Crystals that contain sulfur: elastic constant C33, density, maximum zone-centre phonon frequency without LO shift and elastic constant C13

In the following table, 11 crystals that contain sulfur are compared by their elastic constant C33, density, maximum zone-centre phonon frequency without LO shift and elastic constant C13. These values come from calculations with PET-MAD-S 1.6 in UPET.

```
crystal     structure  C33 (GPa)  density (g/cm³)  max. phonon at Γ, no LO shift (cm⁻¹)  C13 (GPa)
Ag3SCl             R3       51.0              5.9                                281.42      33.94
CdHg4S5           R3m       83.3              6.9                                281.78      41.41
CuGeAsS           R3m      145.8              5.0                                372.70      33.64
Ga2TeS2        I4/mmm       94.3              5.5                                248.38      65.16
MgPbS2         P4/mmm      135.5              5.4                                196.16      29.18
Ag3SI              R3       52.4              6.7                                255.05      33.71
Sc2CS             R3m      158.5              2.8                                655.20      49.37
LaSc2S4Cl      P4/mmm       77.3              2.8                                334.35      34.86
InCuSeS          P3m1      116.7              5.2                                270.82      39.32
Li6WGeS8        P-42m       25.3              2.2                                477.65       2.55
Zn3Be2Se4S      I-4m2      107.1              4.7                                545.82      52.16
```

Crystals with a higher density mostly have a lower maximum zone-centre phonon frequency without LO shift, although this is a tendency and not a strict rule. An exception is CdHg4S5: its density is higher than that of MgPbS2 (6.9 g/cm³ against 5.4 g/cm³), yet its maximum zone-centre phonon frequency without LO shift is higher (281.78 cm⁻¹ against 196.16 cm⁻¹). CdHg4S5 has the highest density in the table (6.9 g/cm³), while the lowest density belongs to Li6WGeS8 (2.2 g/cm³).